Electron affinity, surface energy and band gap of films that contain mercury

This section looks at 9 films that contain mercury. For each of them, the electron affinity, surface energy and band gap were calculated with PBEsol, using VASP 6.6.1.

| crystal | crystal structure | film | electron affinity (eV) | surface energy (J/m²) | band gap (eV) |
|---|---|---|---|---|---|
| ZnCdHgTe3(010) | Imm2 | 6.7 Å | 3.86 | 0.3 | 1.188 |
| ZnCd3HgTe5(010) | Cm | 9.1 Å | 3.91 | 0.2 | 1.278 |
| Hg4TeSeS2(010) | Cm | 4.3 Å | 4.10 | 0.1 | 1.241 |
| Zn3HgS4(11-20) | P3m1 | 9.6 Å | 4.13 | 0.3 | 1.669 |
| HgSe(110) | zinc blende | 4.3 Å | 4.20 | 0.2 | 1.123 |
| ZnHg4Te4Se(11-20) | R3m | 9.0 Å | 4.29 | 0.2 | 0.737 |
| HgGeSb2(11-20) | R3m | 4.5 Å | 4.42 | 0.3 | 0.424 |
| CdHg2Se3(11-20) | P3m1 | 6.5 Å | 4.49 | 0.3 | 0.891 |
| MgHg4S5(100) | I-4m2 | 6.2 Å | 4.60 | 0.3 | 0.844 |

The band gap and the electron affinity tend to move in opposite directions, so a larger band gap usually comes with a smaller electron affinity. Zn3HgS4(11-20) departs from this tendency: its band gap is larger than that of ZnCdHgTe3(010) (1.669 eV against 1.188 eV), yet its electron affinity is larger (4.13 eV against 3.86 eV). A further exception is CdHg2Se3(11-20). Its band gap is larger than that of ZnHg4Te4Se(11-20) (0.891 eV compared with 0.737 eV), yet its electron affinity (4.49 eV) is larger than that of ZnHg4Te4Se(11-20) (4.29 eV). The band gap ranges from 0.424 eV for HgGeSb2(11-20) up to 1.669 eV for Zn3HgS4(11-20).